The table below gives calculated distance to the site's neighbours, maximum atomic spin moment and maximum gap near the Fermi level for 10 point defects in crystals that contain oxygen, obtained with PBEsol as implemented in VASP.

| crystal | crystal structure | defect | mean distance to neighbours (Å) | max. spin moment of an atom (μB) | max. gap near the Fermi level (eV) |
|---|---|---|---|---|---|
| Al3GaO6 | R3 | Ti-doped, cell of 40 atoms | 2.03 | 0.9 | 4.21 |
| MgTiO3 | R-3 | 4.17% N | 2.08 | 0.5 | 2.25 |
| Ta2O5 | Cmmm | 5% N | 1.99 | 0.5 | 1.09 |
| MgZnO2 | R-3m | Au-doped, cell of 28 atoms | 2.30 | 0.5 | 0.40 |
| Mg4Zn3O7 | R-3m | 11.1% Au | 2.34 | 0.4 | 0.87 |
| RbYSO | Pmm2 | P-doped, cell of 32 atoms | 2.70 | 0.3 | 0.55 |
| SiO2 | Pna2_1 | 12.5% Sb | 1.97 | 0.2 | 3.37 |
| YTaO4 | P2_1 | 6.25% F | 2.15 | 0.2 | 3.23 |
| Si3SnO8 | C2 | Al-doped, cell of 24 atoms | 1.73 | 0.1 | 3.26 |
| ScInO3 | R3c | Zn-doped, cell of 40 atoms | 2.14 | 0.1 | 2.81 |

Crystals with a larger distance to the site's neighbours generally have a smaller maximum gap near the Fermi level, although the pattern is not without exceptions. The trend does not hold for YTaO4 with 6.25% F and Ta2O5 with 5% N. Although YTaO4 with 6.25% F has the larger distance to the site's neighbours of the two (2.15 Å versus 1.99 Å), its maximum gap near the Fermi level of 3.23 eV is larger than that of Ta2O5 with 5% N (1.09 eV). The same holds for Ti-doped Al3GaO6 compared with Al-doped Si3SnO8: although the distance to the site's neighbours of Ti-doped Al3GaO6 (2.03 Å) is larger than that of Al-doped Si3SnO8 (1.73 Å), the maximum gap near the Fermi level of Ti-doped Al3GaO6 is larger, at 4.21 eV against 3.26 eV. Ta2O5 with 5% N and SiO2 with 12.5% Sb have nearly the same distance to the site's neighbours (1.99 Å and 1.97 Å) but clearly different values of maximum gap near the Fermi level (1.09 eV and 3.37 eV). Ti-doped Al3GaO6 has the largest maximum gap near the Fermi level of all entries, at 4.21 eV. At the other end is Au-doped MgZnO2, with 0.40 eV.